**Density of states near the Fermi level, outward shift of the neighbours and defect formation energy for point defects in crystals that contain sulfur**

Calculations with PBE in the unnamed code gave the density of states near the Fermi level, outward shift of the neighbours and defect formation energy shown here. The table contains 9 point defects in crystals that contain sulfur.

```
crystal    crystal structure                                                            defect  DOS within 0.4 eV of the Fermi level (states/eV per atom)  mean outward shift of neighbours (Å)  defect formation energy (eV)
LiZr4CuS8              F-43m        Cu-on-S antisite (next to 1 Li and 3 Zr), cell of 28 atoms                                                      0.430                                   0.5                          3.94
TaAgS3                  Cmcm                               Ag-on-Ta antisite, cell of 30 atoms                                                      0.219                                   0.2                          4.89
ReMoTe2S2               Imm2              Te vacancy (next to 2 Mo and 1 Re), cell of 23 atoms                                                      0.380                                   0.1                          1.72
Co2NiS4               spinel                                      Co vacancy, cell of 27 atoms                                                      0.638                                   0.1                          2.67
MgNi4S8                 R-3m                        Ni vacancy (site 2 of 2), cell of 25 atoms                                                      0.544                                   0.0                          1.93
NbPS                    Immm                                 S-on-P antisite, cell of 30 atoms                                                      0.537                                   0.0                          0.44
Ge2TeSe2S                  –  S-on-Ge antisite (next to 2 S and 4 Se), sheet, cell of 36 atoms                                                      0.344                                   0.0                          1.68
Cu6SeS5                 P3m1                        Cu vacancy (site 1 of 6), cell of 35 atoms                                                      0.400                                  −0.1                          0.42
In2Ni3S2                R-3m                                      Ni vacancy, cell of 27 atoms                                                      0.469                                  −0.2                          0.70
```

The largest value of the outward shift of the neighbours is 0.5 Å, for the Cu-on-S antisite in LiZr4CuS8. The smallest is −0.2 Å, for the Ni vacancy in In2Ni3S2. Crystals with a larger outward shift of the neighbours mostly have a higher defect formation energy as well. This is a tendency, and exceptions occur. The Cu-on-S antisite in LiZr4CuS8 and the Ag-on-Ta antisite in TaAgS3 go against this tendency. The Cu-on-S antisite in LiZr4CuS8 has the larger outward shift of the neighbours of the two (0.5 Å against 0.2 Å). Yet its defect formation energy is lower (3.94 eV against 4.89 eV).

Defect energies are given for neutral defects. The reference for exchanged atoms is the pure elements.